The table below lists the maximum zone-centre phonon frequency without LO shift, lattice parameter a and formation energy of 6 crystals of space group P-4m2 that contain tellurium, which I calculated with PET-MAD-S 1.6 in UPET 0.3.1.

| crystal | max. phonon at Γ, no LO shift (cm⁻¹) | a (Å) | formation energy (eV/atom) |
|---|---|---|---|
| Zn6Te5S | 271.3 | 4.237 | −0.636 |
| Mg4Te3S | 329.4 | 4.427 | −1.198 |
| Cd6Te5S | 233.3 | 4.556 | −0.605 |
| NaCuHgTe2 | 222.7 | 4.559 | −0.255 |
| Hg6Te5S | 202.7 | 4.574 | −0.201 |
| MgCdTe2 | 255.0 | 4.602 | −0.838 |

Hg6Te5S has the highest formation energy in the table, at −0.201 eV/atom, while the lowest formation energy, −1.198 eV/atom, belongs to Mg4Te3S. As a rule, though with some exceptions, I find a lower formation energy for crystals whose maximum zone-centre phonon frequency without LO shift is higher. The tendency does not hold for Zn6Te5S and MgCdTe2. The maximum zone-centre phonon frequency without LO shift of Zn6Te5S is higher (271.3 cm⁻¹, against 255.0 cm⁻¹ for MgCdTe2). Its formation energy is higher (−0.636 eV/atom, against −0.838 eV/atom). For the series Zn6Te5S −0.636 eV/atom, Cd6Te5S −0.605 eV/atom, Hg6Te5S −0.201 eV/atom, in which a single element moves down its group, I find a formation energy that increases at each step.